The following table gives calculated band gap, energy above the bulk, electron affinity and mean nearest-neighbour distance for 18 single layers. The calculations used rVV10 as implemented in the unnamed plane-wave code.

```
crystal,band gap (eV),energy above the bulk (J/m²),electron affinity (eV),mean nearest-neighbour distance (Å)
GaSe,1.63,0.314,4.298,2.4940
Nb2S5,0.86,0.277,5.801,2.2769
ThTe3,0.65,0.355,5.005,3.0301
SnSb2Te4,0.63,0.429,4.474,3.1083
ZnI2,2.48,0.271,3.543,2.6622
MgI2,3.49,0.248,2.995,2.9531
GeSnBi4S8,0.71,0.356,5.415,2.7763
MgCl2,5.86,0.222,2.491,2.5224
Bi2Se3,1.09,0.511,4.678,2.8279
Sc2TeSe2,1.06,0.332,4.709,2.7249
PbBr2,2.68,0.229,4.453,3.0826
InSe,1.31,0.312,4.766,2.6959
V2Pd3S8,1.71,0.448,5.233,2.2007
ZrHf2Se4S2,0.74,0.368,5.127,2.6286
SbSe2,1.03,0.459,4.216,2.5522
CaCl2O4,2.74,0.361,2.291,1.7277
SnO,2.52,0.385,3.035,2.1630
Hf2TiSe4S2,0.21,0.392,5.465,2.5846
```

The electron affinity is largest for Nb2S5, with 5.801 eV, and smallest for CaCl2O4, with 2.291 eV. A larger electron affinity tends to go with a smaller band gap, although not in every case. Take V2Pd3S8 and SnSb2Te4. The electron affinity of V2Pd3S8 is larger, 5.233 eV against 4.474 eV, but its band gap, 1.71 eV, is larger than that of SnSb2Te4, 0.63 eV. The tendency is also broken by Nb2S5 and ThTe3, since the larger electron affinity belongs to Nb2S5 (5.801 eV, against 5.005 eV for ThTe3) while Nb2S5 has the larger band gap (0.86 eV, against 0.65 eV).